The table we put together listed the density, minimum direct gap, Young's modulus and elastic constant C44 of 9 crystals with the spinel structure, all calculated with r2SCAN in VASP.

```
crystal   density (g/cm³)  minimum direct gap (eV)  Young's modulus (GPa)  C44 (GPa)
Ge2SiN4               5.8                      2.2                    509     273.04
SiSn2N4               6.7                      2.0                    388     183.54
Mg2SiO4               3.6                      6.0                    323     142.26
MgAl2O4               3.6                      6.2                    277     155.65
Mg2SnO4               4.9                      2.7                    192     107.79
Al2CdSe4              5.0                      2.1                     77      47.20
HgAl2Se4              5.9                      0.9                     73      46.15
Y2CdSe4               5.0                      1.1                     53      25.71
In2CdSe4              5.8                      0.8                     51      31.83
```

Crystals whose elastic constant C44 was higher usually had a Young's modulus that was higher as well, with some exceptions. An exception we marked was MgAl2O4. Its elastic constant C44 of 155.65 GPa was higher than the 142.26 GPa of Mg2SiO4, but its Young's modulus of 277 GPa came out lower than the 323 GPa of Mg2SiO4. For elastic constant C44, the range ran from 25.71 GPa for Y2CdSe4 up to 273.04 GPa for Ge2SiN4. Averaged over the 4 crystals that contain selenium, the elastic constant C44 came to 37.72 GPa, and over the rest to 172.46 GPa.